# Calculated maximum gap near the Fermi level, distance to the site's neighbours and change in volume per atom for tellurium-doped crystals that contain phosphorus

Below are the maximum gap near the Fermi level, distance to the site's neighbours and change in volume per atom of 7 tellurium-doped crystals that contain phosphorus. They were calculated with the unnamed plane-wave code, using r2SCAN.

\begin{tabular}{lrrrrr}
\hline
crystal & crystal structure & defect & max. gap near the Fermi level (eV) & mean distance to neighbours (Å) & change in volume (\%) \\
\hline
In7As4P3 & R3 & Te-doped, cell of 28 atoms & 0.4 & 2.895 & 3.1 \\
Hg2SiGeP4 & I-4 & Te-doped, cell of 40 atoms & 0.8 & 2.776 & 2.8 \\
Ca2Be4As3P & Cm & Te-doped, cell of 50 atoms & 0.9 & 2.556 & 1.1 \\
Al4SbAs2P & P-42m & Te-doped, cell of 32 atoms & 1.0 & 2.726 & 2.1 \\
Na2Ge3P3 & C2/m & Te-doped, cell of 48 atoms & 1.3 & 2.706 & 1.4 \\
Al4As3P & Amm2 & Te-doped, cell of 64 atoms & 1.7 & 2.696 & 0.9 \\
AlGa2P3 & Imm2 & Te-doped, cell of 30 atoms & 1.8 & 2.671 & 2.2 \\
\hline
\end{tabular}

The calculated distance to the site's neighbours was largest for Te-doped In7As4P3 (2.895 Å) and smallest for Te-doped Ca2Be4As3P (2.556 Å). A larger distance to the site's neighbours generally went together with a larger change in volume per atom. Against this tendency, the change in volume per atom of Te-doped Na2Ge3P3 (1.4 %) was smaller than that of Te-doped AlGa2P3 (2.2 %), even though its distance to the site's neighbours was larger (2.706 Å against 2.671 Å).